### Calculated density and volume per atom of crystals that contain indium

The table lists the calculated density and volume per atom of 8 crystals that contain indium, obtained with SevenNet-l3i5 in SevenNet.

```
crystal            density (g/cm³)  volume per atom (Å³)
Ga5InN6 (Cm)                 6.110                12.398
VInC2 (P3m1)                 5.744                13.716
GaInS2 (I222)                4.319                23.904
In2TlP3 (P3m1)               5.422                26.898
GaInCd3O6 (R3m)              6.243                14.938
Li4AlGa2InO8 (C2)            3.765                12.047
ScTaInC (P3m1)               8.707                16.818
Ga3InAs2P2 (Cm)              4.712                23.600
```

The highest density, 8.707 g/cm³, belongs to ScTaInC, the lowest, 3.765 g/cm³, to Li4AlGa2InO8. The table shows no clear relation between density and volume per atom. The density of a crystal equals its mean atomic mass divided by its volume per atom. With the mass in u and the volume in Å³, multiplying by 1.6605 gives g/cm³. Crystals that contain gallium, 5 in number, average a density of 5.030 g/cm³, the others 6.624 g/cm³.